**Calculated maximum shift of a host atom and defect formation energy of point defects in crystals that contain nickel**

We calculated the maximum shift of a host atom and defect formation energy of 8 point defects in crystals that contain nickel with PET-OMat-S, using UPET, and collect the results here.

| crystal | crystal structure | defect | max. shift of a host atom (Å) | defect formation energy (eV) |
|---|---|---|---|---|
| MnNiSb | half-Heusler | Sb-on-Ni antisite, cell of 24 atoms | 0.33 | 3.7 |
| Co4NiSi10 | C2/m | Si vacancy (site 5 of 5), cell of 29 atoms | 0.21 | 2.0 |
| CoNi3Si4 | Pm | Ni vacancy (site 1 of 3), cell of 31 atoms | 0.20 | 2.1 |
| Al4Ni | I4/m | Ni vacancy, cell of 29 atoms | 0.12 | 1.4 |
| InNi4Sb | P-6m2 | In-on-Sb antisite, cell of 36 atoms | 0.07 | 0.2 |
| Fe8Co3Ni | Pm-3m | Ni-on-Co antisite, cell of 24 atoms | 0.03 | −0.1 |
| Cr2CoNiSb2 | R3m | Co-on-Cr antisite (next to 1 Co and 3 Ni), cell of 24 atoms | 0.02 | 0.3 |
| Fe7Ni | Cmmm | Fe-on-Ni antisite, cell of 32 atoms | 0.01 | −0.1 |

Of all the crystals listed, the Sb-on-Ni antisite in MnNiSb has the largest maximum shift of a host atom (0.33 Å) and the Fe-on-Ni antisite in Fe7Ni the smallest (0.01 Å). Crystals with a larger maximum shift of a host atom mostly have a higher defect formation energy as well, though the trend is not strict. One exception is the Si vacancy in Co4NiSi10, with a maximum shift of a host atom of 0.21 Å and a defect formation energy of 2.0 eV, compared with the Ni vacancy in CoNi3Si4, with a maximum shift of a host atom of 0.20 Å and a defect formation energy of 2.1 eV. Its maximum shift of a host atom is larger, but its defect formation energy is lower. The defect energies are for neutral defects, with atoms exchanged with the pure elements.